For this table we took 12 crystals that contain beryllium and ran HSE06 calculations in VASP to get their effective hole mass and formation energy. The mean atomic mass column came from the formulas, not from the calculations.

| crystal | structure | hole mass (mₑ) | mean atomic mass (u) | formation energy (eV/atom) |
|---|---|---|---|---|
| BeO | P4_2/mnm | 1.12 | 13 | -2.8912 |
| ZnBeGaCuS4 | I-4 | 0.55 | 42 | -0.8782 |
| ZnBeTeSe | Ima2 | 0.30 | 70 | -0.6671 |
| ZnBeTeSe | I-4m2 | 0.30 | 70 | -0.6633 |
| ZnBeTe2 | Pmc2_1 | 0.35 | 82 | -0.5302 |
| BeAg2SnS4 | I-4 | 0.67 | 59 | -0.5291 |
| MgBeHg2Te4 | P3m1 | 0.22 | 118 | -0.4385 |
| MgBe3Ge4P8 | C2 | 0.32 | 37 | -0.3093 |
| Be2GeSnP4 | I-4 | 0.26 | 42 | -0.3019 |
| Be2SiSnAs4 | I-4 | 0.21 | 58 | -0.2776 |
| Be2SiSnSb2As2 | P1 | 0.18 | 70 | -0.1207 |
| Be2SiSnSb3As | P1 | 0.17 | 76 | -0.0537 |

We saw formation energy run against effective hole mass in the main, so that a larger effective hole mass usually went with a lower formation energy. BeAg2SnS4 and ZnBeTeSe (Ima2) were among the cases that broke the trend. With 0.67 mₑ, BeAg2SnS4 had an effective hole mass that was larger than the 0.30 mₑ of ZnBeTeSe (Ima2), and still its formation energy of -0.5291 eV/atom was higher than the -0.6671 eV/atom of ZnBeTeSe (Ima2). Looking down the effective hole mass column, BeO came out on top with 1.12 mₑ, while Be2SiSnSb3As was at the other end with 0.17 mₑ. The 3 crystals that contain silicon had a mean effective hole mass of 0.19 mₑ, compared with 0.45 mₑ for the others.